This memo collects calculated density of states near the Fermi level and Fermi velocity for 8 crystals that contain zirconium. The calculations were run with SCAN in VASP. The calculations were performed on crystal structures previously relaxed with PBEsol. No calculation was needed for the mean atomic mass, since it follows from the formula.

| crystal | structure | DOS within 0.2 eV of the Fermi level (states/eV per atom) | mean atomic mass (u) | mean Fermi velocity (×10⁵ m/s) |
|---|---|---|---|---|
| ZrMoC2 | P-6m2 | 0.16 | 52.80 | 4.82 |
| ZrTaCN | R3m | 0.28 | 74.55 | 7.88 |
| ZrMoN2 | P-3m1 | 0.28 | 53.80 | 3.73 |
| ZrTaCN | P4/mmm | 0.31 | 74.55 | 9.12 |
| ZrAu2 | I4/mmm | 0.48 | 161.72 | 2.92 |
| ZrCd2 | I4/mmm | 0.54 | 105.35 | 6.29 |
| ZrTaCN | P3m1 | 0.66 | 74.55 | 2.99 |
| ZrCu | CsCl type | 1.41 | 77.39 | 2.79 |

The density of states near the Fermi level ranges from 0.16 states/eV per atom for ZrMoC2 to 1.41 states/eV per atom for ZrCu. The density of states near the Fermi level and the mean atomic mass mostly move in the same direction. A crystal with a higher density of states near the Fermi level usually also has a higher mean atomic mass. Comparing ZrTaCN (P3m1) with ZrAu2 shows an exception. The density of states near the Fermi level of ZrTaCN (P3m1) is higher (0.66 states/eV per atom against 0.48 states/eV per atom), while its mean atomic mass is lower (74.55 u against 161.72 u).